A table of band gap, effective hole mass and volume per atom for crystals of space group Cmmm that contain oxygen

Below are the band gap, effective hole mass and volume per atom of 7 crystals of space group Cmmm that contain oxygen. They come from AM05 calculations in SIESTA 5.4.2.

| crystal | band gap (eV) | hole mass (mₑ) | volume per atom (Å³) |
|---|---|---|---|
| ScTaO4 | 2.5 | 2.0 | 11.80 |
| ScNbO4 | 2.0 | 2.0 | 11.82 |
| HfSnO4 | 1.9 | 1.7 | 12.55 |
| HfSiO4 | 1.7 | 1.7 | 10.15 |
| ZrSiO4 | 1.3 | 1.7 | 10.34 |
| SnSiO4 | 1.6 | 1.4 | 10.14 |
| Ca3ZnO4 | 3.1 | 1.0 | 12.68 |

Crystals with a larger band gap tend to have a larger volume per atom. An exception is ScTaO4. Its band gap of 2.5 eV is larger than the 1.9 eV of HfSnO4. Its volume per atom of 11.80 Å³ is smaller than the 12.55 Å³ of HfSnO4. For band gap, Ca3ZnO4 stands at the top with 3.1 eV. ZrSiO4 stands at the bottom with 1.3 eV.